**Table of Young's modulus, elastic constant C13 and maximum zone-centre phonon frequency without LO shift: crystals that contain aluminium**

PET-MAD-S 1.6 calculations in UPET gave the Young's modulus, elastic constant C13 and maximum zone-centre phonon frequency without LO shift listed here for 9 crystals that contain aluminium.

```json
[
  {"crystal": "AlTlBi2", "structure": "P4/mmm", "Young's modulus (GPa)": 23, "C13 (GPa)": 29.6, "max. phonon at Γ, no LO shift (cm⁻¹)": 178},
  {"crystal": "CaAlAs", "structure": "P3m1", "Young's modulus (GPa)": 77, "C13 (GPa)": 32.9, "max. phonon at Γ, no LO shift (cm⁻¹)": 303},
  {"crystal": "AlGa2InSb4", "structure": "R3m", "Young's modulus (GPa)": 64, "C13 (GPa)": 25.0, "max. phonon at Γ, no LO shift (cm⁻¹)": 317},
  {"crystal": "AlInCdTe4", "structure": "I-4", "Young's modulus (GPa)": 40, "C13 (GPa)": 21.0, "max. phonon at Γ, no LO shift (cm⁻¹)": 317},
  {"crystal": "Al2Ga3Sb3As2", "structure": "R3m", "Young's modulus (GPa)": 86, "C13 (GPa)": 27.4, "max. phonon at Γ, no LO shift (cm⁻¹)": 362},
  {"crystal": "YAlGa2N4", "structure": "P-42m", "Young's modulus (GPa)": 183, "C13 (GPa)": 135.4, "max. phonon at Γ, no LO shift (cm⁻¹)": 724},
  {"crystal": "Al5P3N2", "structure": "R3m", "Young's modulus (GPa)": 150, "C13 (GPa)": 63.5, "max. phonon at Γ, no LO shift (cm⁻¹)": 726},
  {"crystal": "Sc2Al2InN5", "structure": "R-3m", "Young's modulus (GPa)": 370, "C13 (GPa)": 89.7, "max. phonon at Γ, no LO shift (cm⁻¹)": 729},
  {"crystal": "AlInO3", "structure": "P6_3/mmc", "Young's modulus (GPa)": 256, "C13 (GPa)": 139.2, "max. phonon at Γ, no LO shift (cm⁻¹)": 799}
]
```

Of all entries, AlInO3 has the highest elastic constant C13, at 139.2 GPa, while AlInCdTe4 has the lowest, at 21.0 GPa. Where the Young's modulus is higher, the elastic constant C13 tends to be higher too. The trend fails for AlGa2InSb4 against AlTlBi2. With the higher Young's modulus (64 GPa against 23 GPa), AlGa2InSb4 has the lower elastic constant C13 (25.0 GPa against 29.6 GPa). The 3 crystals that contain nitrogen have a mean elastic constant C13 of 96.2 GPa, the others one of 45.8 GPa.